The following table gives calculated values of Poisson's ratio and bulk modulus for 10 crystals that contain magnesium. The calculations were carried out in LAMMPS 22 Jul 2025 at the rigid-ion Morse level.

```
crystal	structure	Poisson's ratio	bulk modulus (GPa)
BaMgMnO3	Imm2	0.30	96.44
MgO	rock salt	0.25	168.55
Mg2Zn3O5	Imm2	0.38	138.68
Mg3ZnSi2O8	Pmc2_1	0.31	123.47
MgZnSi2O6	C2/c	0.25	96.56
MgCoO2	P3m1	0.38	117.42
CaMgSn2O6	R3	0.29	138.08
MgSc2GeO6	P2_1/c	0.26	160.80
MgTi2CoO6	R3	0.30	160.65
MgZn5O6	P31m	0.38	144.83
```

In the present set, the bulk modulus varies without any clear dependence on the Poisson's ratio.